For 14 crystals of space group P4/nmm that contain carbon, densities were calculated with PBE using the unnamed plane-wave code and are tabulated below. The mean atomic mass column comes from the formula alone.

```
crystal  mean atomic mass (u)  density (g/cm³)
NbC2                       39             6.69
IrC                       102            14.43
CO                         14             2.54
Ti4RuC                     51             5.93
CaSbC                      58             4.76
GaC2                       31             4.66
Ta2C                      125            15.30
ZrMo3C                     78             8.71
CoBiC                      93             9.39
Cr2C                       39             6.98
Ti2C                       36             5.13
ZrC                        52             6.12
CO2                        15             2.07
SiC                        20             3.05
```

Ta2C has the highest density (15.30 g/cm³), CO2 the lowest density (2.07 g/cm³). In most cases a crystal with a higher density also has a higher mean atomic mass. The trend does not hold for NbC2 and CaSbC. NbC2 has the higher density, 6.69 g/cm³ against 4.76 g/cm³, but its mean atomic mass is lower, 39 u against 58 u. CaSbC has heavier atoms yet is less dense than NbC2, because they take up more room: 20.2 Å³ per atom against 9.7 Å³. Likewise, Cr2C has a higher density than ZrC (6.98 g/cm³ against 6.12 g/cm³), and its mean atomic mass (39 u) is nonetheless lower than that of ZrC (52 u). Although its atoms are heavier, ZrC is the less dense of the two. Its volume per atom, 14.0 Å³ against 9.2 Å³ for Cr2C, accounts for this.